**Maximum atomic spin moment, density and volume per atom for a set of crystals of three elements**

Below you will find 12 crystals of three elements, together with their maximum atomic spin moment, density and volume per atom. These numbers were calculated using VASP 6.6.1 and PBEsol. Unlike the other columns, the mean atomic mass is simply worked out from the formula of each crystal.

```json
[
  {"crystal": "DyGa5Co", "structure": "P4/mmm", "max. spin moment of an atom (μB)": 4.636, "density (g/cm³)": 8.2, "mean atomic mass (u)": 81, "volume per atom (Å³)": 16.467},
  {"crystal": "DyFeCo4", "structure": "P-6m2", "max. spin moment of an atom (μB)": 4.595, "density (g/cm³)": 9.6, "mean atomic mass (u)": 76, "volume per atom (Å³)": 13.139},
  {"crystal": "LaNdO3", "structure": "P3m1", "max. spin moment of an atom (μB)": 2.795, "density (g/cm³)": 7.2, "mean atomic mass (u)": 66, "volume per atom (Å³)": 15.297},
  {"crystal": "Fe2Co2Pd", "structure": "R3m", "max. spin moment of an atom (μB)": 2.678, "density (g/cm³)": 9.5, "mean atomic mass (u)": 67, "volume per atom (Å³)": 11.786},
  {"crystal": "Fe2NiAg", "structure": "P3m1", "max. spin moment of an atom (μB)": 2.612, "density (g/cm³)": 9.2, "mean atomic mass (u)": 70, "volume per atom (Å³)": 12.552},
  {"crystal": "Sc2Fe17C3", "structure": "R-3m", "max. spin moment of an atom (μB)": 2.323, "density (g/cm³)": 7.3, "mean atomic mass (u)": 49, "volume per atom (Å³)": 11.084},
  {"crystal": "CrCo2Ge", "structure": "Heusler", "max. spin moment of an atom (μB)": 2.091, "density (g/cm³)": 8.9, "mean atomic mass (u)": 61, "volume per atom (Å³)": 11.320},
  {"crystal": "ZrAlFe4", "structure": "Pmma", "max. spin moment of an atom (μB)": 1.735, "density (g/cm³)": 7.4, "mean atomic mass (u)": 57, "volume per atom (Å³)": 12.854},
  {"crystal": "BaNiF4", "structure": "Cmc2_1", "max. spin moment of an atom (μB)": 1.683, "density (g/cm³)": 5.3, "mean atomic mass (u)": 45, "volume per atom (Å³)": 14.260},
  {"crystal": "V3MoO6", "structure": "R3", "max. spin moment of an atom (μB)": 1.224, "density (g/cm³)": 5.9, "mean atomic mass (u)": 34, "volume per atom (Å³)": 9.675},
  {"crystal": "CoNiW4", "structure": "R-3m", "max. spin moment of an atom (μB)": 0.618, "density (g/cm³)": 15.3, "mean atomic mass (u)": 142, "volume per atom (Å³)": 15.472},
  {"crystal": "Co4SiGe", "structure": "Pmn2_1", "max. spin moment of an atom (μB)": 0.388, "density (g/cm³)": 8.7, "mean atomic mass (u)": 56, "volume per atom (Å³)": 10.672}
]
```

The largest volume per atom in this table is that of DyGa5Co, 16.467 Å³, while the smallest is that of V3MoO6, 9.675 Å³. The mean atomic mass and the volume per atom tend to rise together in this table, although not without exception. Compared with BaNiF4, Fe2Co2Pd has the higher mean atomic mass (67 u against 45 u), yet its volume per atom of 11.786 Å³ is smaller than the 14.260 Å³ of BaNiF4. LaNdO3 and Fe2Co2Pd have nearly the same mean atomic mass (66 u and 67 u), but their volume per atom differs clearly: 15.297 Å³ against 11.786 Å³.